### Summary of mean nearest-neighbour distance and density for crystals of four elements

The mean nearest-neighbour distance and density of 16 crystals of four elements were calculated with LAMMPS 22 Jul 2025 at the Stillinger-Weber level and are collected in the table. Unlike the other columns, the mean atomic mass comes straight from the formula rather than from the calculations.

```
crystal       structure  mean nearest-neighbour distance (Å)  density (g/cm³)  mean atomic mass (u)
Zn2Cd4Te5Se        Pmm2                               2.6893             5.80                108.11
Zn5CdHg2Te8          Pm                               2.6664             6.38                116.33
Hg4Te2SeS            Cm                               2.6279             8.11                146.07
Zn3Cd3Te4Se2       P3m1                               2.6113             5.76                100.14
Zn5Cd2Te6S          R3m                               2.6092             5.63                 96.38
ZnCdTeSe           P3m1                               2.5972             5.73                 96.09
Cd6TeSe3S2           Cm                               2.5841             5.52                 91.92
Cd5HgSe3S3           Cm                               2.5526             5.77                 91.31
Zn3HgTe2Se2        Pmm2                               2.5418             6.28                101.23
ZnCd3Se2S2         Pmm2                               2.4828             5.20                 78.08
ZnCd3SeS3            Cm                               2.4566             4.95                 72.22
Zn2Cd2Se3S           Pm                               2.4490             5.31                 78.07
Zn3HgTeS3            Cm                               2.4318             5.58                 77.56
Zn4Cd3Se3S4         R3m                               2.4253             4.95                 68.85
Zn3Cd2Se2S3         R3m                               2.4134             4.93                 67.51
Zn3CdSe2S2           Pm                               2.4011             4.89                 66.33
```

Hg4Te2SeS has the highest density in the table (8.11 g/cm³), and Zn3CdSe2S2 the lowest density (4.89 g/cm³). In most cases a crystal with a higher density also has a higher mean atomic mass. The tendency does not hold for Cd5HgSe3S3 against Zn5Cd2Te6S: the density is higher for Cd5HgSe3S3 (5.77 g/cm³ against 5.63 g/cm³), whereas its mean atomic mass is lower (91.31 u against 96.38 u). A second case of this kind involves Zn3HgTeS3 and ZnCd3Se2S2: with a density of 5.58 g/cm³ against 5.20 g/cm³, Zn3HgTeS3 has the higher density of the two, but a mean atomic mass of 77.56 u, which is lower than the 78.08 u found for ZnCd3Se2S2. ZnCd3Se2S2 has heavier atoms than Zn3HgTeS3, but at 24.92 Å³ per atom against 23.08 Å³ they are spread out enough to make it the less dense crystal. Averaged over the 13 crystals that contain cadmium, the density is 5.45 g/cm³. For the others it is 6.66 g/cm³.